### Table of longitudinal speed of sound and transverse speed of sound for crystals that contain oxygen

For 7 crystals that contain oxygen, the longitudinal speed of sound and transverse speed of sound given below were calculated with MACE-MPA-0+D3(BJ) using MACE 0.3.16. The mean atomic mass follows directly from the composition and is not a result of the calculations.

\begin{tabular}{lrrrr}
\hline
crystal & structure & longitudinal speed of sound (km/s) & mean atomic mass (u) & transverse speed of sound (km/s) \\
\hline
HfO2 & P2\_1/c & 5.579 & 70.2 & 2.98 \\
MgTaVO6 & Amm2 & 4.665 & 39.1 & 2.14 \\
CaAgPO4 & Cmcm & 5.807 & 34.7 & 2.98 \\
VAlO4 & Cmmm & 9.326 & 23.7 & 5.27 \\
GaP3O9 & Cc & 6.351 & 23.6 & 3.92 \\
LiCu7O4 & P2/m & 4.782 & 43.0 & 1.29 \\
ScAlBi2O6 & R3 & 4.953 & 58.6 & 2.75 \\
\hline
\end{tabular}

Of the crystals listed, VAlO4 has the highest transverse speed of sound (5.27 km/s) and LiCu7O4 the lowest transverse speed of sound (1.29 km/s). In most cases the transverse speed of sound is higher where the longitudinal speed of sound is higher. LiCu7O4 departs from this: its longitudinal speed of sound is higher than that of MgTaVO6 (4.782 km/s against 4.665 km/s), yet its transverse speed of sound is lower (1.29 km/s against 2.14 km/s).